The table below lists the defect formation energy and maximum shift of a host atom of 9 point defects in crystals that contain indium, calculated with SevenNet-0 in SevenNet.

| crystal | crystal structure | defect | defect formation energy (eV) | max. shift of a host atom (Å) |
|---|---|---|---|---|
| ScInN2 | R-3m | Sc-on-In antisite, cell of 28 atoms | -4.6 | 0.05 |
| ScNb2InO8 | P2 | In interstitial, cell of 25 atoms | 4.0 | 2.41 |
| GaIn3Sb3As | Pmm2 | Ga vacancy, cell of 31 atoms | 1.4 | 0.28 |
| AlGa2InO6 | R3 | In-on-Ga antisite (site 2 of 2), cell of 40 atoms | 1.2 | 0.14 |
| Ga2In3As5 | R3m | In vacancy (site 2 of 3), cell of 29 atoms | 1.9 | 0.36 |
| AlInAsP | Cm | In-on-Al antisite (next to 1 As and 3 P), cell of 36 atoms | 0.7 | 0.16 |
| In3AsP2 | Imm2 | As-on-P antisite, cell of 30 atoms | 0.0 | 0.07 |
| In5As4P | R3m | Cu interstitial, cell of 31 atoms | 1.1 | 0.09 |
| AlGa2In2P5 | R3m | In-on-Ga antisite (site 1 of 2), cell of 30 atoms | 0.4 | 0.14 |

Crystals with a higher defect formation energy mostly have a larger maximum shift of a host atom as well. The In-on-Ga antisite in AlGa2InO6 does not fit this tendency. Its defect formation energy is higher than that of the In-on-Al antisite in AlInAsP (1.2 eV against 0.7 eV), yet its maximum shift of a host atom is smaller (0.14 Å against 0.16 Å). Of all the crystals listed, the In interstitial in ScNb2InO8 comes out with the highest defect formation energy (4.0 eV), while the Sc-on-In antisite in ScInN2 has the lowest (-4.6 eV).

The defect energies are for neutral defects and for atoms exchanged with the pure elements.